Crystals that contain nitrogen and their calculated minimum direct gaps

The minimum direct gaps given here for 13 crystals that contain nitrogen were obtained by calculation, with PBE as the method and GPAW 26.7.0 as the code. These calculations start from structures relaxed in a preceding step with PBEsol. While the other values are calculated, the mean atomic mass is simply obtained from the chemical formula.

| crystal | minimum direct gap (eV) | mean atomic mass (u) |
|---|---|---|
| Sb4N3F3 (C2/m) | 0.34 | 59 |
| Sc2InN3 (I4/mmm) | 0.57 | 41 |
| Ga2InBN4 (Cm) | 1.16 | 40 |
| Sc3Al2N5 (Immm) | 1.03 | 26 |
| AlGa4InN6 (P3m1) | 1.09 | 42 |
| Ga3NO3 (P6_3/m) | 0.19 | 39 |
| Sc2AlN3 (Immm) | 1.62 | 26 |
| Sc2GaBN4 (P3m1) | 2.34 | 28 |
| Li3N (P6/mmm) | 1.29 | 9 |
| Sr6GaN5 (P6_3/mcm) | 0.26 | 55 |
| YAl4InN6 (P3m1) | 1.57 | 33 |
| Y3Sc2InN6 (Cm) | 1.00 | 46 |
| GaAl3N4 (Pm-3m) | 2.03 | 26 |

- Across the table, crystals with a higher mean atomic mass mostly have a smaller minimum direct gap, although the link is not strict.
- Not every pair fits the tendency. The mean atomic mass of Sc2GaBN4 (28 u) is higher than that of Li3N (9 u), but the minimum direct gap of Sc2GaBN4, 2.34 eV, is larger than the 1.29 eV found for Li3N.
- Among all entries, Sc2GaBN4 shows the largest minimum direct gap and Ga3NO3 the smallest minimum direct gap, with values of 2.34 eV and 0.19 eV respectively.